Point defects in crystals that contain tantalum: maximum atomic spin moment and gap between filled and empty levels

This table gives calculated values of the maximum atomic spin moment and gap between filled and empty levels for 6 point defects in crystals that contain tantalum. All calculations were carried out with HSEsol in the unnamed plane-wave code. Before these calculations, all structures were relaxed using PBEsol.

| crystal | crystal structure | defect | max. spin moment of an atom (μB) | gap between filled and empty levels (eV) |
|---|---|---|---|---|
| MgTa2O6 | Pmn2_1 | Ta vacancy, cell of 35 atoms | 0.95 | 1.7 |
| NaLiTaNbO6 | R3 | Nb-on-Na antisite, cell of 40 atoms | 0.82 | 0.8 |
| Ba2ScTaO6 | P4/mmm | Ba vacancy, cell of 29 atoms | 0.34 | 0.0 |
| Ba4Ta2O9 | P6_3/m | Ti-doped, cell of 30 atoms | 0.23 | 0.5 |
| TaAlO4 | C2/m | Cl-doped, cell of 36 atoms | 0.19 | 0.7 |
| Li2TaNbO6 | R3 | Li vacancy (site 1 of 2), cell of 39 atoms | 0.17 | 0.0 |

Crystals with a larger gap between filled and empty levels tend to have a larger maximum atomic spin moment as well, although the trend is not perfect. Compare Cl-doped TaAlO4 with the Ba vacancy in Ba2ScTaO6: Cl-doped TaAlO4 has the larger gap between filled and empty levels (0.7 eV against 0.0 eV) but the smaller maximum atomic spin moment (0.19 μB against 0.34 μB).